### Computed volume per atom, formation energy and density for crystals that contain vanadium

For 8 crystals that contain vanadium, the table gives the volume per atom, formation energy and density as calculated with revPBE in SIESTA.

```
crystal  structure  volume per atom (Å³)  formation energy (eV/atom)  density (g/cm³)
VWO5          I4mm                17.094                     -2.0087            4.368
VInO4         Cmcm                14.481                     -2.0541            4.391
Sr3V2O7     I4/mmm                12.861                     -2.7557            5.130
V4HCl          P-1                12.448                      0.0977            5.341
VCo4Mo        C2/m                12.106                      0.0110            8.747
TaVC2        P-3m1                10.804                     -0.2646            9.833
VMoC2        P-3m1                10.088                     -0.1296            7.034
NbVN2        P-6m2                 9.907                     -1.0994            7.201
```

The density of TaVC2, 9.833 g/cm³, is the highest in the table, and that of VWO5, 4.368 g/cm³, is the lowest. On the whole, the density falls as the volume per atom rises, though not in every case.

The tendency does not hold for VCo4Mo and VMoC2: the volume per atom of VCo4Mo is larger (12.106 Å³ against 10.088 Å³), but its density, 8.747 g/cm³, is higher than that of VMoC2, 7.034 g/cm³. VCo4Mo owes its greater density over VMoC2 to the mass of its atoms: 63.8 u on average, compared with 42.7 u. Since density is mass per atom over volume per atom, this outweighs its larger volume per atom. For the 3 crystals that contain oxygen, the density averages 4.630 g/cm³. The remaining crystals average 7.631 g/cm³.